A table of substitution energy and change in volume per atom for point defects in crystals that contain palladium

Here we have 8 point defects in crystals that contain palladium, and for each one the substitution energy and change in volume per atom were calculated with PBEsol, using VASP.

```
crystal,crystal structure,defect,substitution energy (eV),change in volume (%)
CuPd,CsCl type,"Cd-doped, cell of 32 atoms",-0.52,1.8
Cu4Pd,P4_2/m,"Li-doped, cell of 40 atoms",-0.43,0.0
Pd2Pt,P-3m1,"Co-doped, cell of 27 atoms",0.19,-0.8
PdSb,NiAs type,"Bi-doped, cell of 32 atoms",0.28,0.6
LaInPd2,P6_3/mmc,"Pb-doped, cell of 32 atoms",0.43,0.4
PdTe,NiAs type,"In-doped, cell of 32 atoms",0.80,2.2
Al3Pd4Ge,R3,"Sb-doped, cell of 32 atoms",0.91,1.7
Cs2PdBr4,P4/mmm,"Se-doped, cell of 28 atoms",2.06,-0.2
```

If you try to line up the substitution energies against the changes in volume per atom, no clear pattern comes out for these crystals. In-doped PdTe comes out with the largest change in volume per atom in the table, 2.2 %, while Co-doped Pd2Pt has the smallest, -0.8 %.

The energies are for atoms exchanged with the pure elements, and the defects are neutral.